# Poisson's ratio and mean nearest-neighbour distance of crystals of space group Cm

For 9 crystals of space group Cm, I computed the Poisson's ratio and mean nearest-neighbour distance with MACE at the MACE-MPA-0 level, and the results are collected in the following table.

| crystal | Poisson's ratio | mean nearest-neighbour distance (Å) |
|---|---|---|
| In2Ni3Au2 | 0.3845 | 2.55 |
| Y2SiSnO7 | 0.3316 | 1.86 |
| Si3GeSn2 | 0.3285 | 2.48 |
| Al4SbAsP2 | 0.3131 | 2.42 |
| YAlGaN3 | 0.3102 | 1.98 |
| B4SbAsP2 | 0.3054 | 2.03 |
| LuGa2InO6 | 0.3006 | 1.96 |
| NiPtRu2 | 0.2882 | 2.61 |
| Ga4SbAsP2 | 0.2803 | 2.43 |

Across this set, the Poisson's ratio gives no reliable indication of the mean nearest-neighbour distance. Averaged over the 3 crystals that contain gallium, the Poisson's ratio is 0.2970. For the rest of the table, the mean is 0.3252.